This table covers 11 sheets that contain chlorine. For each, it gives the mean nearest-neighbour distance, electron affinity, band gap and ionisation energy. We calculated them with LDA in SIESTA.

\begin{tabular}{lrrrr}
\hline
crystal & mean nearest-neighbour distance (Å) & electron affinity (eV) & band gap (eV) & ionisation energy (eV) \\
\hline
CuCl & 2.31 & 3.829 & 1.76 & 5.59 \\
NiRuCl6 & 2.26 & 5.828 & 0.42 & 6.25 \\
PbClF & 2.65 & 3.981 & 3.28 & 7.26 \\
ZnSiCl6 & 2.25 & 3.918 & 3.64 & 7.56 \\
HgCl2 & 2.65 & 4.694 & 2.88 & 7.57 \\
Zn3Si2PbCl18 & 2.32 & 6.425 & 1.25 & 7.67 \\
Zn3SiPb2Cl18 & 2.38 & 6.485 & 1.30 & 7.78 \\
Zn3CdCl8 & 2.46 & 3.317 & 4.61 & 7.93 \\
CdCl2 & 2.60 & 3.713 & 4.22 & 7.93 \\
ZnPbCl6 & 2.45 & 6.492 & 1.51 & 8.01 \\
LiClO4 & 1.55 & 1.980 & 6.08 & 8.06 \\
\hline
\end{tabular}

There is an inverse trend between the band gap and the electron affinity. Crystals with a larger band gap mostly show a smaller electron affinity. ZnPbCl6 and NiRuCl6 go against this trend. ZnPbCl6 has the larger band gap of the two, 1.51 eV against 0.42 eV. Yet its electron affinity is larger: 6.492 eV against 5.828 eV. The 4 crystals that contain lead have a mean band gap of 1.83 eV. The others have a mean of 3.37 eV. The band gap is largest for LiClO4, at 6.08 eV. It is smallest for NiRuCl6, at 0.42 eV.